**Exercise: band gap, ionisation energy, surface energy and electron affinity for films that contain selenium**

This exercise uses 14 films that contain selenium. Their band gap, ionisation energy, surface energy and electron affinity come from calculations with PBEsol in GPAW 26.7.0.

| crystal | crystal structure | film | band gap (eV) | ionisation energy (eV) | surface energy (J/m²) | electron affinity (eV) |
|---|---|---|---|---|---|---|
| Sn4Pb2Te3Se3(110) | P2/m | 11.3 Å | 0.199 | 4.543 | 0.4 | 4.34 |
| Sc2Sb2Te5Se(010) | Cm | 6.0 Å | 0.361 | 4.955 | 0.6 | 4.59 |
| CuAgSnSe3(010) | Cm | 4.1 Å | 0.597 | 5.131 | 0.3 | 4.53 |
| Te8Se(100) | C2 | 7.4 Å | 0.762 | 4.858 | 0.2 | 4.10 |
| PtGeSe(100) | Pca2_1 | 6.0 Å | 0.866 | 5.540 | 0.7 | 4.67 |
| LuAgSe2(001) | P2_12_12_1 | 20.1 Å | 1.000 | 5.758 | 0.5 | 4.76 |
| Cd2TeSe(110) | Pmn2_1 | 8.0 Å | 1.060 | 5.442 | 0.5 | 4.38 |
| MgHg2SeS2(100) | I-4m2 | 8.4 Å | 1.073 | 5.664 | 0.3 | 4.59 |
| Ag2Se(010) | Cmcm | 3.9 Å | 1.337 | 5.159 | 0.2 | 3.82 |
| YHSe(11-20) | P-6m2 | 9.5 Å | 1.617 | 4.750 | 1.2 | 3.13 |
| Mg2Cd3Te3Se2(010) | Cm | 8.9 Å | 1.825 | 5.635 | 0.3 | 3.81 |
| Cd5TeSe2S2(100) | Imm2 | 4.3 Å | 1.995 | 5.755 | 0.3 | 3.76 |
| MgCdSeS(11-20) | P3m1 | 8.3 Å | 2.287 | 6.279 | 0.4 | 3.99 |
| BeCdSeS(11-20) | R3m | 3.9 Å | 2.788 | 6.290 | 0.3 | 3.50 |

Of all the crystals, BeCdSeS(11-20) has the highest ionisation energy. It is 6.290 eV. At the other end stands Sn4Pb2Te3Se3(110), with 4.543 eV. The band gap and the ionisation energy mostly rise together. A crystal with a larger band gap usually has a higher ionisation energy. The trend fails for YHSe(11-20) and PtGeSe(100). Their band gap values are 1.617 eV and 0.866 eV. Their ionisation energy values are 4.750 eV and 5.540 eV. The ionisation energy of YHSe(11-20) is lower, although its band gap is larger. Ag2Se(010) and LuAgSe2(001) give a second exception. Ag2Se(010) has the larger band gap, 1.337 eV against 1.000 eV. Yet its ionisation energy is lower, at 5.159 eV against 5.758 eV for LuAgSe2(001). Split the table in two. The 4 crystals that contain sulfur have a mean ionisation energy of 5.997 eV. The rest have 5.177 eV.